### Table of phonon-limited electron mobility at 300 K, effective hole mass, minimum direct gap and effective electron mass for crystals of three elements

The phonon-limited electron mobility at 300 K, effective hole mass, minimum direct gap and effective electron mass listed here for 8 crystals of three elements are calculated values (r2SCAN, VASP). The mobility also draws on other calculations: HSE06 bands from VASP, and GGA electron–phonon couplings from Quantum ESPRESSO.

```
crystal                electron mobility at 300 K (cm²/(V s))  hole mass (mₑ)  minimum direct gap (eV)  electron mass (mₑ)
Al2CS (P-4m2)                                             826            0.49                     1.76               0.273
TaIrGe (half-Heusler)                                     527            0.64                     2.01               0.285
B3P2N (Imm2)                                              504            0.28                     1.39               0.357
SrMgTe2 (R-3m)                                             75            0.34                     2.72               0.378
Sr2CaTe3 (P-3m1)                                           70            0.37                     2.92               0.359
TiSiC2 (Pmc2_1)                                            69            0.54                     0.88               0.955
SrCa2P2 (P-3m1)                                            31            0.78                     2.28               0.742
Ti2CN4 (P-3m1)                                             26            1.44                     1.74               1.094
```

A higher phonon-limited electron mobility at 300 K generally goes with a smaller effective electron mass here, though not in every case. Not every pair fits. Although the phonon-limited electron mobility at 300 K of SrMgTe2 is higher than that of Sr2CaTe3 (75 cm²/(V s), 70 cm²/(V s)), its effective electron mass, 0.378 mₑ, is larger than the 0.359 mₑ of Sr2CaTe3. No crystal in the table exceeds Al2CS in phonon-limited electron mobility at 300 K (826 cm²/(V s)), and none falls below Ti2CN4 (26 cm²/(V s)).